## Calculated volume per atom and formation energy of crystals that contain oxygen

The table lists volume per atom and formation energy for 11 crystals that contain oxygen, calculated with PBE+U in VASP 6.6.1. The results do not address whether each crystal can be made. Not all of them have been made, and some exist only on paper.

```
crystal      structure  volume per atom (Å³)  formation energy (eV/atom)
Ba4Ni6WO16       I-4m2                 18.20                      −1.787
Mn2Ag6O7          P2/c                 15.00                      −0.745
Ba2MnSeO6         R-3m                 14.07                      −2.265
Ca2YMn3O8       P4/mmm                 12.45                      −2.700
BaYCr2O6           P-1                 12.03                      −2.836
VCuGe2O6          C2/c                 11.97                      −1.914
SrSm3Mn4O12         Pm                 11.94                      −2.873
Na3VP2O8          C2/c                 11.84                      −2.657
MgV3CdO8        P6_3mc                 11.82                      −2.377
VMn2O6            Cmce                 10.28                      −1.770
Li5V4FeO10        R-3m                  9.45                      −2.385
```

No clear relation between formation energy and volume per atom is seen in this table. The formation energy ranges from −2.873 eV/atom for SrSm3Mn4O12 to −0.745 eV/atom for Mn2Ag6O7. Ba4Ni6WO16 and VMn2O6 have nearly the same formation energy (−1.787 eV/atom and −1.770 eV/atom) but clearly different volumes per atom (18.20 Å³ and 10.28 Å³).